Calculated minimum direct gap and in-plane Young's modulus of single layers that contain fluorine

Below, 6 single layers that contain fluorine are listed together with their minimum direct gap and in-plane Young's modulus, which were obtained from PBEsol calculations in VASP 6.6.1.

```
crystal  minimum direct gap (eV)  in-plane Young's modulus (N/m)
KF                         5.227                           37.70
RbF                        4.919                           32.28
CsF                        4.671                           25.76
CdF2                       3.821                           38.68
PbBrF                      3.467                           49.21
InBiPF                     0.832                           44.02
```

The largest minimum direct gap in the table is found for KF (5.227 eV), the smallest for InBiPF (0.832 eV). Where the in-plane Young's modulus is higher, the minimum direct gap is mostly smaller. Against the trend, a higher in-plane Young's modulus is found for KF than for CsF (37.70 N/m and 25.76 N/m), whereas the minimum direct gap of KF is larger: 5.227 eV, compared with 4.671 eV.